### Computed formation energy, net spin moment per atom and mean nearest-neighbour distance for crystals that contain iron

The table below gives the formation energy, net spin moment per atom and mean nearest-neighbour distance of 11 crystals that contain iron. All values were obtained from PBEsol calculations carried out in VASP.

```
crystal            structure  formation energy (eV/atom)  net moment per atom (μB)  mean nearest-neighbour distance (Å)
MnFe6PdPt2              P4mm                     -0.0382                      1.66                               2.5217
FeCo6Pt7                C2/m                     -0.0958                      1.17                               2.6216
Mn2Fe3Ni7               Fmmm                     -0.0076                      1.46                               2.4637
AlFeAs2Se6               R3m                     -0.0758                      0.29                               2.4137
FeCoNiW                 Cmme                     -0.0592                      0.50                               2.4937
LiFeS2              I4_1/amd                     -0.6633                      0.63                               2.2856
LaFeO3      cubic perovskite                     -2.4984                      0.54                               2.0615
Fe2HgS4               spinel                     -0.3569                      0.29                               2.2947
FeCoNi2               P4/mmm                     -0.0547                      1.38                               2.4402
Cr4FeNiS8              F-43m                     -0.6238                      0.87                               2.2050
FeCu5Se6                P3m1                     -0.0826                      0.13                               2.3459
```

- Broadly speaking, the formation energy follows the mean nearest-neighbour distance: where one is larger, the other is usually higher.
- This tendency is not without exceptions. FeCo6Pt7 has a larger mean nearest-neighbour distance than FeCoNi2 (2.6216 Å against 2.4402 Å), yet its formation energy is lower (-0.0958 eV/atom against -0.0547 eV/atom).
- At 2.6216 Å, the mean nearest-neighbour distance of FeCo6Pt7 is the largest in the set. The smallest value, 2.0615 Å, belongs to LaFeO3.